## Calculated band gaps for crystals that contain fluorine

This table holds calculated values of band gaps for 10 crystals that contain fluorine. The calculations used AM05 and were run in VASP. Before these calculations, all structures were relaxed with a different method, r2SCAN. The mean atomic mass is not a result of the calculations. It follows directly from the formula.

| crystal | structure | band gap (eV) | mean atomic mass (u) |
|---|---|---|---|
| LuYCl5F | I4mm | 3.893 | 57.5 |
| K2GeF6 | P-3m1 | 6.348 | 29.4 |
| RbAgF3 | I4/mcm | 0.000 | 50.1 |
| CaF2 | Pnnm | 6.987 | 26.0 |
| LuYCl3F3 | Fmm2 | 4.356 | 53.4 |
| K2IrF6 | P-3m1 | 0.000 | 42.7 |
| CaF2 | fluorite | 7.401 | 26.0 |
| K2TiF6 | P-3m1 | 4.943 | 26.7 |
| ZrIn2F6 | C2/m | 2.889 | 48.3 |
| CaF2 | Pnma | 7.789 | 26.0 |

Among the 3 crystals that contain calcium, the band gap averages 7.392 eV. Outside this group the average is 3.204 eV. The mean atomic mass and the band gap tend to move in opposite directions. Where the mean atomic mass is higher, the band gap is mostly smaller. LuYCl3F3 and K2IrF6 go against this tendency. LuYCl3F3 has the higher mean atomic mass (53.4 u against 42.7 u), yet its band gap, 4.356 eV, is larger than that of K2IrF6, 0.000 eV.

As usual for AM05, the calculated band gaps are likely smaller than measured ones.